Minimum direct gaps of crystals that contain germanium

Using GPAW with revPBE, we computed the minimum direct gaps of 16 crystals that contain germanium. The results are listed in the table. The crystal structures used here had been relaxed beforehand with PBEsol. The mean atomic mass in the table was not a result of the calculations but followed directly from the formula of each crystal.

| crystal | structure | mean atomic mass (u) | minimum direct gap (eV) |
|---|---|---|---|
| ZrGePb2N4 | Cm | 79.3 | 2.326 |
| Ru4Si3Ge | R3 | 70.1 | 0.281 |
| Si6Ge5Sn | P3m1 | 54.2 | 0.301 |
| Si4GeSn | Imm2 | 50.6 | 0.341 |
| WGeO5 | I4mm | 48.1 | 2.357 |
| La2MgGeO6 | P4/mmm | 47.1 | 3.091 |
| ZnGeN2 | P2_1/c | 41.5 | 1.727 |
| Ge2SeSO6 | Pm | 35.2 | 2.828 |
| GeO2 | rutile | 34.9 | 1.399 |
| GeO2 | P6_222 | 34.9 | 3.058 |
| GeO2 | P3_221 | 34.9 | 3.603 |
| Zr2SiGeO8 | Pmmm | 34.3 | 1.235 |
| GeSiC2 | P3m1 | 31.2 | 3.842 |
| SiGeO4 | I4_1md | 27.5 | 2.888 |
| Si2GeO6 | C222 | 25.0 | 4.859 |
| Si5GeN8 | I-4 | 23.2 | 3.902 |

Of all the crystals in the table, Si2GeO6 had the largest minimum direct gap (4.859 eV), and Ru4Si3Ge had the smallest minimum direct gap (0.281 eV). Crystals with a larger minimum direct gap tended to have a lower mean atomic mass.

La2MgGeO6 and Zr2SiGeO8 went against this. With 3.091 eV, La2MgGeO6 had a larger minimum direct gap than Zr2SiGeO8, which had 1.235 eV. Even so, the mean atomic mass of La2MgGeO6, 47.1 u, was higher than that of Zr2SiGeO8, 34.3 u. Although the minimum direct gap of ZrGePb2N4 (2.326 eV) was very close to that of WGeO5 (2.357 eV), the mean atomic mass was clearly different: 79.3 u for ZrGePb2N4 and 48.1 u for WGeO5.